Table of change in volume per atom and density of states near the Fermi level for point defects in crystals that contain cobalt

Below are the change in volume per atom and density of states near the Fermi level of 11 point defects in crystals that contain cobalt. These were computed, not measured. We used r2SCAN+rVV10 as run in the unnamed plane-wave code.

| crystal | crystal structure | defect | change in volume (%) | DOS within 0.4 eV of the Fermi level (states/eV per atom) |
|---|---|---|---|---|
| TiCo2 | cubic Laves | Hf-doped, cell of 24 atoms | 1.3 | 1.299 |
| YGa5Co | P4/mmm | Ni-doped, cell of 28 atoms | 0.2 | 0.297 |
| CoNiSiGe | Pmn2_1 | 25% Ga | 4.4 | 0.332 |
| CoCuSn4 | P4/mmm | Ni-doped, cell of 24 atoms | -1.2 | 0.397 |
| CoNi3Si2Ge2 | Pm | 25% Ga | -0.2 | 0.292 |
| V7Co | Im-3m | Mo-doped, cell of 32 atoms | 0.6 | 1.172 |
| CoNiGe2 | Pmc2_1 | 12.5% Li | 0.6 | 0.343 |
| CoRh | R-3m | Ni-doped, cell of 32 atoms | -0.9 | 1.000 |
| Co | fcc | 6.25% Hf | 5.1 | 0.732 |
| CoNiCu2 | Cm | Al-doped, cell of 24 atoms | 0.8 | 0.655 |
| Zr6In2Co | P-62m | 25% Mg | -0.1 | 1.066 |

Co with 6.25% Hf had the largest change in volume per atom in the table, 5.1 %. Ni-doped CoCuSn4 had the smallest, -1.2 %. We looked for a link between change in volume per atom and density of states near the Fermi level. The table showed none that was clear.